Calculated minimum direct gap, electron affinity and ionisation energy for sheets that contain sulfur

The minimum direct gap, electron affinity and ionisation energy tabulated here were calculated for 6 sheets that contain sulfur. The calculations used HSEsol and were run in VASP. Each structure had already been relaxed with r2SCAN+D3(BJ), and these calculations were performed on the resulting geometries.

| crystal | form | minimum direct gap (eV) | electron affinity (eV) | ionisation energy (eV) |
|---|---|---|---|---|
| Hf2TiSe3S3 | single layer | 1.01 | 5.19 | 6.163 |
| Sb2S3 | 3 layers | 0.83 | 5.15 | 5.973 |
| HfSnS4 | 2 layers | 1.77 | 6.22 | 7.247 |
| InSbS | 4 layers | 1.76 | 3.85 | 5.443 |
| WS2 | single layer | 2.31 | 3.83 | 6.140 |
| Bi2Te2S | 2 layers | 1.05 | 4.65 | 5.665 |

Taken as a whole, the table suggests that a higher ionisation energy usually accompanies a larger electron affinity. One departure from the trend involves Bi2Te2S and WS2. The electron affinity is 4.65 eV for Bi2Te2S and 3.83 eV for WS2, whereas the ionisation energy is 5.665 eV and 6.140 eV respectively, so the ionisation energy of Bi2Te2S is lower despite its larger electron affinity. Of the crystals listed, HfSnS4 has the largest electron affinity, at 6.22 eV, and WS2 the smallest electron affinity, at 3.83 eV.